## Crystals of space group Cc, calculated lattice parameter c and refractive index

Unnamed-code calculations with PBEsol give the lattice parameter c and refractive index listed here for 10 crystals of space group Cc. The mean atomic mass follows directly from the composition and was not calculated.

```
crystal     c (Å)  long-wavelength refractive index  mean atomic mass (u)
MgZnSeS    6.8567                             2.337                 50.18
AlGaInN3   5.2741                             2.456                 42.26
MgZnTeSe   7.2911                             2.570                 74.06
Al2S3      6.9799                             2.266                 30.03
Ga2S3      7.0041                             2.509                 47.13
Al2TeSeS   7.1009                             2.481                 58.52
Ca2MgSe3   7.5942                             2.064                 56.90
ZnBeCdTe3  7.4094                             2.920                 94.93
Ga2TeSeS   7.1173                             2.673                 75.62
In2S3      7.3496                             2.505                 65.16
```

The highest refractive index belongs to ZnBeCdTe3 (2.920), the lowest to Ca2MgSe3 (2.064). A higher refractive index is mostly found in crystals whose mean atomic mass is higher.

Ca2MgSe3 does not fit this trend. Its mean atomic mass is higher than that of AlGaInN3 (56.90 u against 42.26 u), yet its refractive index is lower (2.064 against 2.456). The tendency also fails for Al2TeSeS and Ga2S3. With 58.52 u against 47.13 u, Al2TeSeS has the higher mean atomic mass, while its refractive index is lower: 2.481 against 2.509. Al2S3 2.266, Ga2S3 2.509, In2S3 2.505: only one element changes, down the group, and the refractive index does not move in one direction. The 4 crystals that contain tellurium have a mean refractive index of 2.661, the others one of 2.356.

Whether each of these crystals can be made is beyond what these calculations show. Some are known only on paper.